Listed here are 19 crystals of space group Cm, each with its minimum optical phonon frequency, shear modulus and transverse speed of sound as calculated in SevenNet 0.13.0 at the SevenNet-l3i5 level.

```
crystal,min. optical phonon at Γ (cm⁻¹),shear modulus (GPa),transverse speed of sound (km/s)
YGa2InO6,73,51.86,3.0
Ni3AgSn2Sb,62,30.00,1.9
Y4AlGaN6,85,37.64,2.8
Si5Ge3Sn4,40,21.23,2.2
YAlGa4N6,131,69.95,3.6
Zn2GaIn3O8,74,50.38,2.8
LuGa2InO6,82,55.94,2.8
Lu2AlGaO6,78,57.27,2.8
La2SiGeO7,59,33.51,2.7
Zn6Al3GaO12,61,49.16,3.1
TaNb2CN2,141,157.60,4.0
Al4GaInN6,111,93.99,4.6
Hf3Nb4C3N4,83,122.40,3.5
NaLiY2Se4,64,22.73,2.3
Pt3Te4Se2,29,11.23,1.1
Zn2Cd2SeS3,44,17.73,2.0
AlGa2As2P,87,32.96,2.8
Si4Ge3SnC2,70,32.68,2.7
Sc2GaInS6,47,20.00,2.4
```

The shear modulus and the transverse speed of sound broadly move together here, with a higher shear modulus typically paired with a higher transverse speed of sound. Lu2AlGaO6 and Zn6Al3GaO12 break the pattern: Lu2AlGaO6 has the higher shear modulus of the two (57.27 GPa versus 49.16 GPa), and still its transverse speed of sound (2.8 km/s) is lower than that of Zn6Al3GaO12 (3.1 km/s). The transverse speed of sound ranges from 1.1 km/s for Pt3Te4Se2 up to 4.6 km/s for Al4GaInN6.